## Table of mean nearest-neighbour distance and surface energy for films that contain tellurium

This table holds mean nearest-neighbour distance and surface energy for 12 films that contain tellurium. The values come from SevenNet-0 calculations in SevenNet 0.13.0.

| crystal | crystal structure | film | mean nearest-neighbour distance (Å) | surface energy (J/m²) |
|---|---|---|---|---|
| Al2TeC(11-20) | R3m | 5.5 Å | 2.08 | 0.6 |
| SrCaTeS(11-20) | R3m | 8.8 Å | 2.87 | 0.6 |
| Mg4HgTe5(100) | I-4 | 10.2 Å | 2.76 | 0.4 |
| BaTe(110) | rock salt | 19.7 Å | 3.43 | 0.4 |
| ReTeS(001) | F-43m | 5.1 Å | 2.48 | 0.3 |
| CdPbTeSe(11-20) | R3m | 6.5 Å | 2.77 | 0.2 |
| AgInTe2(110) | I-42d | 9.1 Å | 2.77 | 0.2 |
| Cd2TeSe(100) | Pmn2_1 | 8.9 Å | 2.68 | 0.2 |
| Cd5Te4Se(11-20) | R3m | 9.2 Å | 2.76 | 0.2 |
| AgTe2Se(100) | I4/mmm | 8.8 Å | 2.82 | 0.1 |
| Nb4AlTe8(001) | F-43m | 5.6 Å | 2.70 | 0.1 |
| InTe(001) | rock salt | 15.7 Å | 3.05 | 0.1 |

The surface energy does not follow the mean nearest-neighbour distance in any clear way here. The largest mean nearest-neighbour distance belongs to BaTe(110), the smallest to Al2TeC(11-20).